Computed densities of states near the Fermi level for crystals that contain vanadium

In GPAW 26.7.0, with LDA+SOC, the densities of states near the Fermi level were calculated for 8 crystals that contain vanadium, and the table reports the results. The crystal structures had been relaxed with r2SCAN before these calculations. Unlike the other columns, the mean atomic mass comes from the formula rather than from the calculations.

| crystal | structure | DOS within 0.2 eV of the Fermi level (states/eV per atom) | mean atomic mass (u) |
|---|---|---|---|
| VWB2 | Amm2 | 0.45 | 64.10 |
| TiVB2 | Amm2 | 0.48 | 30.11 |
| VIrSi2 | Pmc2_1 | 0.55 | 74.83 |
| Ti2TaVSi4 | Pmmm | 0.56 | 55.00 |
| V2C | CdI2 type | 0.57 | 37.96 |
| Ti3VSi4 | Pmmm | 0.65 | 38.36 |
| V3Ge | Pm-3n | 1.61 | 56.36 |
| ZrV2 | cubic Laves | 2.01 | 64.37 |

No clear link between the mean atomic mass and the density of states near the Fermi level appears among these crystals.